## Computed band gaps of crystals of space group Immm

The following table collects the calculated band gaps of 9 crystals of space group Immm. The calculations were carried out in FLEUR MaX-R8.1 at the LDA level. Before these calculations, the structures were relaxed with PBE. No calculation enters the mean atomic mass, which is given by the formula of each crystal.

```
crystal     band gap (eV)  mean atomic mass (u)
Sc2GaN3             0.764                  33.6
Mg3Zn2O5            2.443                  28.4
CoIr2Si6            0.000                  68.0
Sc2AlN3             0.400                  26.5
Mg6SiSn2            0.000                  45.7
YSc2Al2N5           0.458                  30.3
MgZr2TiBi2          0.000                 112.1
Li2PdSe2            0.238                  55.6
Sc2InN3             1.044                  41.1
```

The band gap and the mean atomic mass tend to move in opposite directions across the table. An exception is Sc2InN3 compared with Sc2AlN3. Although Sc2InN3 has the larger band gap, 1.044 eV against 0.400 eV, its mean atomic mass of 41.1 u is higher than the 26.5 u of Sc2AlN3. Descending the group in the series Sc2AlN3 0.400 eV, Sc2GaN3 0.764 eV, Sc2InN3 1.044 eV, the band gap grows from each member to the next.

Measured band gaps are usually larger than those calculated with LDA.